# A table of crystals of space group P4/mmm with their mean nearest-neighbour distance and minimum direct gap

In this exercise we examine 11 crystals of space group P4/mmm. The table reports their mean nearest-neighbour distance and minimum direct gap, each calculated with LDA as implemented in VASP.

| crystal | mean nearest-neighbour distance (Å) | minimum direct gap (eV) |
|---|---|---|
| RbNaPb2I6 | 3.327 | 0.98 |
| TaInSn2O6 | 2.127 | 1.67 |
| Li5GaTeN2 | 2.067 | 0.49 |
| RbLiPb2Cl6 | 2.976 | 1.54 |
| BaHf2PbO6 | 2.215 | 3.65 |
| KLaZr2O6 | 2.200 | 3.14 |
| ZrHfPb2O6 | 2.212 | 2.36 |
| Sr3ZrHf2O9 | 2.203 | 3.68 |
| Sr2LuNbO6 | 2.141 | 0.28 |
| HfSnPb2O6 | 2.190 | 2.45 |
| RbNaPb2Br6 | 3.118 | 1.13 |

No consistent connection between the mean nearest-neighbour distance and the minimum direct gap can be discerned in these data. Although the mean nearest-neighbour distance of TaInSn2O6, 2.127 Å, is close to that of Sr2LuNbO6, 2.141 Å, their minimum direct gaps differ clearly: 1.67 eV against 0.28 eV. The mean nearest-neighbour distance ranges from 2.067 Å for Li5GaTeN2 to 3.327 Å for RbNaPb2I6.